This section looks at 11 point defects in crystals that contain silicon. For each of them, the change in volume per atom, maximum gap near the Fermi level and distance to the site's neighbours were calculated with PBE, using Quantum ESPRESSO 7.5.

<table>
<tr><th>crystal</th><th>crystal structure</th><th>defect</th><th>change in volume (%)</th><th>max. gap near the Fermi level (eV)</th><th>mean distance to neighbours (Å)</th></tr>
<tr><td>SiO2</td><td>P3_121</td><td>16.7% Al</td><td>7.06</td><td>5.082</td><td>1.75</td></tr>
<tr><td>Hf2SiSnO8</td><td>I-4m2</td><td>Ga-doped, cell of 48 atoms</td><td>1.38</td><td>3.219</td><td>1.85</td></tr>
<tr><td>SiGe3O8</td><td>P2/m</td><td>12.5% N</td><td>1.83</td><td>0.654</td><td>1.90</td></tr>
<tr><td>SiC</td><td>zinc blende</td><td>3.7% N</td><td>-0.51</td><td>1.353</td><td>1.92</td></tr>
<tr><td>Si3Ge3N8</td><td>R-3m</td><td>Sb-doped, cell of 28 atoms</td><td>5.43</td><td>1.587</td><td>2.02</td></tr>
<tr><td>GeSiC2</td><td>R3m</td><td>Al-doped, cell of 28 atoms</td><td>0.91</td><td>0.218</td><td>2.03</td></tr>
<tr><td>MgSiN2</td><td>R-3m</td><td>Au-doped, cell of 28 atoms</td><td>4.02</td><td>2.354</td><td>2.29</td></tr>
<tr><td>Si5Ge</td><td>Imm2</td><td>P-doped, cell of 30 atoms</td><td>-0.79</td><td>0.594</td><td>2.38</td></tr>
<tr><td>Si3Ge</td><td>R-3m</td><td>Ga-doped, cell of 32 atoms</td><td>0.10</td><td>0.378</td><td>2.41</td></tr>
<tr><td>SiGe</td><td>Pm</td><td>8.33% Sb</td><td>2.25</td><td>0.485</td><td>2.63</td></tr>
<tr><td>RuSi</td><td>P2_13</td><td>Ge-doped, cell of 32 atoms</td><td>0.63</td><td>0.239</td><td>2.76</td></tr>
</table>

In most cases, a crystal with a larger maximum gap near the Fermi level has a smaller distance to the site's neighbours. Au-doped MgSiN2 and SiGe3O8 with 12.5% N go against this tendency. Au-doped MgSiN2 has the larger maximum gap near the Fermi level of the two (2.354 eV against 0.654 eV), but its distance to the site's neighbours (2.29 Å) is larger than that of SiGe3O8 with 12.5% N (1.90 Å).

The same kind of deviation appears for SiGe with 8.33% Sb and Al-doped GeSiC2. The maximum gap near the Fermi level of SiGe with 8.33% Sb is larger (0.485 eV against 0.218 eV), while its distance to the site's neighbours, 2.63 Å, is larger than the value of 2.03 Å for Al-doped GeSiC2. For the crystals that contain oxygen, 3 in total, the mean maximum gap near the Fermi level is 2.985 eV. For the rest it is 0.901 eV.